**Table of crystals that contain zinc with their formation energy, density and volume per atom**

I calculated the formation energy, density and volume per atom for 9 crystals that contain zinc with LDA, using CP2K, and put the results in the table below.

```
crystal                formation energy (eV/atom)  density (g/cm³)  volume per atom (Å³)
Zn6SeS5 (P-4m2)                             -0.90             4.55                  19.2
Zn6Te5Se (C2/m)                             -0.20             7.10                  21.6
ZnGeO3 (R-3)                                -1.87             6.44                   9.6
MgZnTe2 (Cm)                                -0.60             4.76                  30.1
Mg5Zn2Se7 (Immm)                            -0.97             4.89                  19.5
MgZnSe2 (Fd-3m)                             -0.78             5.39                  19.1
ZnCd2HgSe4 (Pm)                             -0.47             6.41                  26.1
ZnCo2Ge (Heusler)                           -0.16             9.66                  11.0
Zn2HgSe3 (I2_12_12_1)                       -0.39             7.38                  21.3
```

Of all the crystals listed, ZnCo2Ge has the highest density and Zn6SeS5 the lowest density: 9.66 g/cm³ and 4.55 g/cm³, respectively. Broadly, the crystals with a higher density are the ones with a higher formation energy, though there are exceptions. ZnGeO3 doesn't fit that tendency. Its density is higher than that of MgZnTe2 (6.44 g/cm³ against 4.76 g/cm³), yet its formation energy is lower (-1.87 eV/atom against -0.60 eV/atom). The mean density is 5.01 g/cm³ among the 3 crystals that contain magnesium and 6.92 g/cm³ among the remaining ones. With 6.44 g/cm³ and 6.41 g/cm³, ZnGeO3 and ZnCd2HgSe4 are almost level in density. Their formation energy is another matter: -1.87 eV/atom against -0.47 eV/atom.